## Computed maximum atomic spin moment, degree of spin polarisation near the Fermi level and density of states near the Fermi level for crystals that contain nickel

Here we compare 14 crystals that contain nickel by their maximum atomic spin moment, degree of spin polarisation near the Fermi level and density of states near the Fermi level. Every value comes from an r2SCAN calculation in Quantum ESPRESSO. The structures come from an earlier relaxation with PBE.

| crystal | structure | max. spin moment of an atom (μB) | degree of spin polarisation (%) | DOS within 0.2 eV of the Fermi level (states/eV per atom) |
|---|---|---|---|---|
| NbCo2Ni | P4/mmm | 1.854 | 55.37 | 1.2 |
| CoNiPtRu | Pmmm | 2.249 | 22.49 | 0.4 |
| FeNi5 | P-3m1 | 3.056 | 75.73 | 1.2 |
| FeCoNiPt | Pmmm | 3.359 | 46.40 | 0.6 |
| ZnFeNi2 | Pmmm | 3.240 | 44.15 | 0.5 |
| Fe2Ni3Pt3 | Cmmm | 3.549 | 53.68 | 0.5 |
| Fe2CoNi | P4/mmm | 3.260 | 69.92 | 0.9 |
| ScNi5 | P6/mmm | 0.515 | 55.62 | 0.8 |
| MnFeNiPt | Pmmm | 3.929 | 48.65 | 0.5 |
| NbAlCoNi | P4mm | 0.413 | 3.92 | 0.6 |
| Fe3NiPdPt | Pmm2 | 3.361 | 57.29 | 0.5 |
| FeNi | P4mm | 3.108 | 61.34 | 0.7 |
| CoNiB2 | P4/mmm | 0.780 | 23.34 | 0.3 |
| MnFeNi2 | Pmmm | 3.763 | 49.70 | 0.6 |

MnFeNiPt has the largest maximum atomic spin moment in the table, 3.929 μB, while NbAlCoNi has the smallest, 0.413 μB. This set of crystals reveals no clear connection between the degree of spin polarisation near the Fermi level and the maximum atomic spin moment. On average, the maximum atomic spin moment comes to 3.403 μB for the 9 crystals that contain iron and to 1.162 μB for the rest.